**The volume per atom, net spin moment per atom and band gap of crystals of space group R32, calculated**

The table gives volume per atom, net spin moment per atom and band gap for 11 crystals of space group R32, calculated with r2SCAN in the unnamed plane-wave code.

```
crystal,volume per atom (Å³),net moment per atom (μB),band gap (eV)
LaAl2RuO6,10.47,0.5,1.09
GaFeO3,9.87,0.0,1.78
InFeO3,11.40,0.0,1.86
LaTiAl2O6,10.20,0.1,0.00
AlFeO3,9.28,0.0,1.92
TiAl5,15.95,0.1,0.00
Sr3EuSi8,23.04,0.6,0.00
TiAl2BiO6,10.08,0.1,0.00
Ba6Ni5O15,13.93,0.1,0.74
CrBiO3,12.85,0.6,1.04
ScFeO3,10.87,0.0,2.09
```

As a rule, though with exceptions, a crystal with a larger band gap here has a smaller net spin moment per atom. One exception: CrBiO3 has a larger band gap than LaTiAl2O6, 1.04 eV against 0.00 eV, but a larger net spin moment per atom, 0.6 μB against 0.1 μB. LaAl2RuO6 is another exception. It has the larger band gap (1.09 eV against 0.00 eV for TiAl5), yet its net spin moment per atom is larger, at 0.5 μB against 0.1 μB. Taking the 4 crystals that contain iron, the band gap averages 1.91 eV, against 0.41 eV for the remainder. There is no steady trend in the band gap across AlFeO3 1.92 eV, GaFeO3 1.78 eV, InFeO3 1.86 eV, a series in which one element descends one group.